Effective electron mass, band gap and formation energy of crystals of space group Pmm2 that contain sulfur

Here we give the effective electron mass, band gap and formation energy of 8 crystals of space group Pmm2 that contain sulfur. The values come from PBEsol calculations in GPAW 26.7.0.

| crystal | electron mass (mₑ) | band gap (eV) | formation energy (eV/atom) |
|---|---|---|---|
| Cd4Te3S | 0.06 | 0.46 | -0.4238 |
| Cd4TeSeS2 | 0.07 | 0.39 | -0.5334 |
| Cd4TeS3 | 0.08 | 0.39 | -0.5530 |
| Rb2Li2SeS | 0.28 | 2.54 | -1.2105 |
| Zn4SeS3 | 0.15 | 1.73 | -0.7828 |
| Mg4TeSe2S | 0.21 | 1.73 | -1.1456 |
| Zr3HfS8 | 0.24 | 0.74 | -1.4113 |
| MgPbSeS | 0.43 | 0.50 | -0.7498 |

- In most cases, a crystal with a higher formation energy has a smaller band gap. This is a tendency, not a law.
- Compare Cd4Te3S and Cd4TeS3: formation energy -0.4238 eV/atom and -0.5530 eV/atom, band gap 0.46 eV and 0.39 eV. Here the crystal with the higher formation energy has the larger band gap, against the trend.
- Split the table in two. The 3 crystals that contain cadmium have a mean band gap of 0.41 eV. The remaining ones average 1.45 eV.